## Computed lattice parameters a for crystals of space group P4/mmm that contain oxygen

The table lists the lattice parameters a of 19 crystals of space group P4/mmm that contain oxygen, calculated with PW91 in VASP 6.6.1. The mean atomic mass column follows from the formulas and is not an outcome of the calculations.

| crystal | mean atomic mass (u) | a (Å) |
|---|---|---|
| BaHf2PbO6 | 80 | 4.174 |
| BaHf2SnO6 | 71 | 4.169 |
| BaSrHf2O6 | 68 | 4.169 |
| LaLu2YO6 | 67 | 4.201 |
| TiNbPb2O6 | 65 | 4.038 |
| BaCaHf2O6 | 63 | 4.150 |
| Ba2HfTiO6 | 60 | 4.132 |
| Ba2TiSnO6 | 54 | 4.116 |
| Ba2ZrTiO6 | 51 | 4.149 |
| Ba2ScNbO6 | 51 | 4.157 |
| CaCdO2 | 46 | 4.315 |
| SrFeO2 | 44 | 3.425 |
| Sr2TiNbO6 | 41 | 4.024 |
| K2NbSbO6 | 39 | 4.025 |
| ZnFeO2 | 38 | 3.023 |
| CaCuO2 | 34 | 3.878 |
| CaCoO2 | 33 | 3.786 |
| MgZnO2 | 30 | 3.037 |
| Mg2ScNbO6 | 28 | 3.989 |

A higher mean atomic mass is, for the most part, accompanied by a larger lattice parameter a. TiNbPb2O6 and CaCdO2 run against this tendency. The mean atomic mass of TiNbPb2O6 is higher (65 u against 46 u), yet its lattice parameter a is smaller (4.038 Å against 4.315 Å). ZnFeO2 and Mg2ScNbO6 also do not follow the trend. The mean atomic mass is higher for ZnFeO2 (38 u) than for Mg2ScNbO6 (28 u), while the lattice parameter a of ZnFeO2 (3.023 Å) is smaller than that of Mg2ScNbO6 (3.989 Å). Of all entries, the lattice parameter a is largest for CaCdO2, at 4.315 Å, and smallest for ZnFeO2, at 3.023 Å.